Densities of states near the Fermi level for a set of crystals of the Cu3Au type

For 13 crystals of the Cu3Au type we calculated the densities of states near the Fermi level with PBE+SOC, running FLEUR, and the results are summarised below. All structures were relaxed with PBEsol before these calculations. The mean atomic mass column is derived from the formula and is not a result of the runs.

```
crystal  mean atomic mass (u)  DOS within 0.2 eV of the Fermi level (states/eV per atom)
Cu3Au                    96.9                                                       0.26
ZnHg3                   166.8                                                       0.33
ZnCd3                   100.7                                                       0.34
Cu3Pd                    74.3                                                       0.37
TaIr3                   189.4                                                       0.38
Cu3Pt                    96.4                                                       0.47
AgMo3                    98.9                                                       0.61
YPt3                    168.5                                                       0.72
ZnPt3                   162.7                                                       0.90
TaCo3                    89.4                                                       0.91
Ti3Zn                    52.2                                                       1.08
TaRu3                   121.0                                                       1.10
TaAg3                   126.1                                                       1.63
```

Across these crystals, the mean atomic mass shows no clear trend with the density of states near the Fermi level. Splitting the table, the 4 crystals that contain tantalum give a mean density of states near the Fermi level of 1.00 states/eV per atom, the remainder 0.56 states/eV per atom.